Results for crystals of three elements: density of states near the Fermi level, Fermi velocity and formation energy

Below are density of states near the Fermi level, Fermi velocity and formation energy for 7 crystals of three elements, as obtained from calculations with PBEsol+D3(BJ) in GPAW 26.7.0.

| crystal | structure | DOS within 0.2 eV of the Fermi level (states/eV per atom) | mean Fermi velocity (×10⁵ m/s) | formation energy (eV/atom) |
|---|---|---|---|---|
| SrAgO2 | P4/mmm | 0.15 | 8.29 | -1.6080 |
| Ag2AuSb | P-3m1 | 0.32 | 10.05 | 0.0938 |
| Ag2AuSn | P-3m1 | 0.29 | 11.53 | 0.0163 |
| SrLiO2 | P4/mmm | 0.85 | 2.38 | -2.0047 |
| CdAg2Au | P-3m1 | 0.27 | 11.51 | -0.0494 |
| AlInSi | half-Heusler | 0.25 | 9.71 | 0.2831 |
| SrCuO2 | P4/mmm | 0.18 | 6.70 | -1.8198 |

Fermi velocity and formation energy tend to move together here. Crystals with a higher Fermi velocity mostly show a higher formation energy. Compared with AlInSi, Ag2AuSn has a higher Fermi velocity (11.53 ×10⁵ m/s against 9.71 ×10⁵ m/s) but a lower formation energy (0.0163 eV/atom against 0.2831 eV/atom), contrary to the tendency. AlInSi has the highest formation energy, at 0.2831 eV/atom. SrLiO2 has the lowest, at -2.0047 eV/atom.